## Computed minimum optical phonon frequency, volume per atom and elastic constant C33 for crystals of space group P-3m1

We calculate the minimum optical phonon frequency, volume per atom and elastic constant C33 of 7 crystals of space group P-3m1 with SevenNet-l3i5+D3(BJ), using SevenNet, and collect the results in the table below.

```
crystal	min. optical phonon at Γ (cm⁻¹)	volume per atom (Å³)	C33 (GPa)
YScAl2O6	120	11.106	281.80
Mg2GeO4	115	11.068	326.01
ScAl2InO6	110	10.718	305.75
GdY2N3	98	14.734	305.26
CeCuSnH	79	17.342	81.71
YScF6	52	13.533	321.50
Al2Cd2Se5	35	24.339	51.97
```

With 326.01 GPa, Mg2GeO4 tops the table in elastic constant C33, and Al2Cd2Se5 comes last with 51.97 GPa. A larger volume per atom largely goes together with a lower elastic constant C33, though not for every pair of crystals. Mg2GeO4 departs from this trend: its volume per atom is larger than that of ScAl2InO6 (11.068 Å³ against 10.718 Å³), yet its elastic constant C33 is higher (326.01 GPa against 305.75 GPa). For the 3 crystals that contain oxygen, we find a mean elastic constant C33 of 304.52 GPa. The remaining crystals average 190.11 GPa.